# Density of states near the Fermi level and maximum atomic spin moment for point defects in crystals that contain oxygen

This memo covers 6 point defects in crystals that contain oxygen. Their density of states near the Fermi level and maximum atomic spin moment were calculated with VASP using LDA, and the results are tabulated below. Relaxed structures from r2SCAN served as the starting point for these calculations.

| crystal | crystal structure | defect | DOS within 0.4 eV of the Fermi level (states/eV per atom) | max. spin moment of an atom (μB) |
|---|---|---|---|---|
| Sr2AlMoO6 | Fm-3m | Al vacancy, cell of 39 atoms | 0.17 | 0.00 |
| Mg2VO4 | spinel | 6.25% Cl | 0.38 | 1.63 |
| Sr2FeCuSO3 | P4/nmm | 25% Y | 0.39 | 3.17 |
| Ba2IrO4 | I4/mmm | Fe-doped, cell of 35 atoms | 0.48 | 3.61 |
| VO2 | P4_2/mnm | Ti-doped, cell of 24 atoms | 0.60 | 1.12 |
| FeBO3 | R-3c | 25% Si | 0.63 | 3.87 |

FeBO3 with 25% Si shows the largest maximum atomic spin moment in the table, at 3.87 μB, whilst the Al vacancy in Sr2AlMoO6 shows the smallest, at 0.00 μB. Crystals whose density of states near the Fermi level is higher mostly show a larger maximum atomic spin moment as well. This does not hold for every pair. Ti-doped VO2 has the higher density of states near the Fermi level (0.60 states/eV per atom against 0.39 states/eV per atom for Sr2FeCuSO3 with 25% Y), yet its maximum atomic spin moment is smaller: 1.12 μB against 3.17 μB.